Calculated surface energy, mean nearest-neighbour distance and band gap for films with (110) faces that contain oxygen

All 7 films with (110) faces that contain oxygen in the table were run through VASP with PBE to obtain their surface energy, mean nearest-neighbour distance and band gap.

| crystal | crystal structure | film | surface energy (J/m²) | mean nearest-neighbour distance (Å) | band gap (eV) |
|---|---|---|---|---|---|
| BiVO4(110) | I4_1/amd | 5.2 Å | 0.37 | 1.812 | 3.20 |
| VCrO4(110) | I4_1md | 4.6 Å | 0.54 | 1.773 | 0.39 |
| Mg3ZnO4(110) | P4/mmm | 10.7 Å | 0.80 | 2.117 | 2.35 |
| In2Ge2O7(110) | C2/m | 5.3 Å | 0.80 | 1.844 | 1.56 |
| NbO2(110) | I4_1/a | 10.3 Å | 0.82 | 1.947 | 0.00 |
| CdO(110) | rock salt | 6.8 Å | 1.12 | 2.276 | 0.00 |
| CaO(110) | rock salt | 8.6 Å | 1.50 | 2.317 | 1.98 |

Set side by side, surface energy and mean nearest-neighbour distance mostly move in the same direction, a higher surface energy going with a larger mean nearest-neighbour distance. An exception is VCrO4(110) against BiVO4(110). Its surface energy is higher (0.54 J/m² against 0.37 J/m²), yet its mean nearest-neighbour distance is smaller (1.773 Å against 1.812 Å). The highest surface energy in the table belongs to CaO(110) (1.50 J/m²), the lowest surface energy to BiVO4(110) (0.37 J/m²).